Crystals that contain iron: maximum atomic spin moment and density of states near the Fermi level

Listed here are 7 crystals that contain iron together with their maximum atomic spin moment and density of states near the Fermi level. The calculations used optB88-vdW as implemented in VASP. The calculations start from structures already relaxed with PBEsol. Unlike the other columns, the mean atomic mass needs no calculation beyond the formula.

| crystal | max. spin moment of an atom (μB) | mean atomic mass (u) | DOS within 0.2 eV of the Fermi level (states/eV per atom) |
|---|---|---|---|
| Fe4CoNiPt2 (Cm) | 2.708 | 91 | 0.88 |
| Fe2CoNi4Pt (Pmmm) | 2.798 | 75 | 0.68 |
| Fe3Co2Pd (P4/mmm) | 2.753 | 65 | 0.73 |
| FeNi (R-3m) | 2.560 | 57 | 1.17 |
| MnFe3Co2 (P4/mmm) | 2.661 | 57 | 1.06 |
| Mn2Fe2N (Cmmm) | 1.951 | 47 | 1.27 |
| Fe2N (P-31m) | 1.370 | 42 | 1.09 |

- As a rule, the entries with a larger maximum atomic spin moment are those with a lower density of states near the Fermi level.
- The trend does not hold for FeNi and Fe2N. Although the maximum atomic spin moment of FeNi is larger (2.560 μB versus 1.370 μB), its density of states near the Fermi level is higher (1.17 states/eV per atom versus 1.09 states/eV per atom).
- The maximum atomic spin moment is largest for Fe2CoNi4Pt and smallest for Fe2N, at 2.798 μB and 1.370 μB respectively.
- For the 4 entries that contain cobalt, the mean maximum atomic spin moment comes to 2.730 μB, while the rest come to 1.960 μB.